We calculated the minimum optical phonon frequency and volume per atom of 6 crystals that contain oxygen with r2SCAN, using VASP, and the results are listed below.

| crystal | structure | min. optical phonon at Γ (cm⁻¹) | volume per atom (Å³) |
|---|---|---|---|
| Sr4P2O | I4/mmm | 56.5 | 26.48 |
| Ba2CdWO6 | Fm-3m | -82.3 | 14.72 |
| BaSn2PbO6 | Amm2 | -26.7 | 13.97 |
| HfWO5 | Pmma | -243.3 | 12.55 |
| SrTi2PbO6 | P4mm | -68.3 | 12.24 |
| Mg2SnO4 | spinel | 156.5 | 11.23 |

Sorting by volume per atom does not bring any clear order into minimum optical phonon frequency for this set. The volume per atom ranges from 11.23 Å³ for Mg2SnO4 up to 26.48 Å³ for Sr4P2O.

Phonon frequencies below zero in this table are imaginary frequencies written with a minus sign. Any such frequency means the structure cannot be stable in this form.